**Density and mean nearest-neighbour distance for a set of crystals that contain zirconium**

For 9 crystals that contain zirconium, the density and mean nearest-neighbour distance given below were obtained from PBE calculations carried out in the unnamed plane-wave code.

<table>
<tr><th>crystal</th><th>structure</th><th>density (g/cm³)</th><th>mean nearest-neighbour distance (Å)</th></tr>
<tr><td>ZrTiN2</td><td>C2/m</td><td>6.333</td><td>2.17</td></tr>
<tr><td>ZrTi6MoS16</td><td>Immm</td><td>3.404</td><td>2.38</td></tr>
<tr><td>Ba2ZrMnO6</td><td>P4/mmm</td><td>6.327</td><td>2.16</td></tr>
<tr><td>ZrRuSi</td><td>P-62m</td><td>7.608</td><td>2.59</td></tr>
<tr><td>ZrTiTa2Si4</td><td>Pmm2</td><td>7.876</td><td>2.61</td></tr>
<tr><td>Zr10CuAuSn6</td><td>P-31m</td><td>8.030</td><td>2.88</td></tr>
<tr><td>ZrTi3O8</td><td>Cm</td><td>3.891</td><td>1.88</td></tr>
<tr><td>Zr2Pb2I3N3</td><td>Pmm2</td><td>5.974</td><td>2.57</td></tr>
<tr><td>ZrFe3Mo3Si6</td><td>Cmm2</td><td>6.330</td><td>2.51</td></tr>
</table>

A higher density is, for most entries, accompanied by a larger mean nearest-neighbour distance. ZrTiN2 and Zr2Pb2I3N3 run counter to this tendency. With 6.333 g/cm³, ZrTiN2 has a higher density than Zr2Pb2I3N3 with 5.974 g/cm³, but a smaller mean nearest-neighbour distance: 2.17 Å compared with 2.57 Å. Among these crystals, Zr10CuAuSn6 has the highest density (8.030 g/cm³) and ZrTi6MoS16 the lowest density (3.404 g/cm³). The 3 crystals that contain silicon have a mean density of 7.271 g/cm³, compared with 5.660 g/cm³ for the others. Whether each of these crystals can actually be made is not established by such calculations. Some are known only on paper.